# Transverse speed of sound and maximum zone-centre phonon frequency without LO shift across crystals that contain palladium

We run MACE-MPA-0 calculations in MACE 0.3.16 on 10 crystals that contain palladium and collect their transverse speed of sound and maximum zone-centre phonon frequency without LO shift in the table below. We work out the mean atomic mass from the formula, so it isn't a result of the calculations.

```
crystal	transverse speed of sound (km/s)	max. phonon at Γ, no LO shift (cm⁻¹)	mean atomic mass (u)
Nb3Pd4WSi4 (Pm)	2.908	338.53	83.4
NiPd3Si8 (Pmmm)	1.897	311.21	50.2
Fe2Ni9Pd (Cmmm)	3.172	262.61	62.2
NiPd5Ge3 (Amm2)	1.987	244.90	89.9
FeCo3Ni3Pd (P4mm)	3.160	234.86	64.4
MnNi6Pd5 (P4/mmm)	2.597	233.82	78.3
Fe2Ni5Pd4Pt (Pm)	2.617	228.86	85.5
FePd3 (C2/m)	2.413	219.88	93.8
MnCoPdPt (Pmmm)	2.570	210.08	103.8
AuPd3SnBi (P3m1)	0.890	130.61	140.7
```

Nb3Pd4WSi4 has the highest maximum zone-centre phonon frequency without LO shift in the table, 338.53 cm⁻¹, and AuPd3SnBi has the lowest, 130.61 cm⁻¹. Mean atomic mass and maximum zone-centre phonon frequency without LO shift tend to pull in opposite directions here: a higher mean atomic mass usually comes with a lower maximum zone-centre phonon frequency without LO shift. One exception shows up with Nb3Pd4WSi4 and Fe2Ni9Pd: Nb3Pd4WSi4 has the higher mean atomic mass (83.4 u against 62.2 u), and still its maximum zone-centre phonon frequency without LO shift is higher, 338.53 cm⁻¹ against 262.61 cm⁻¹.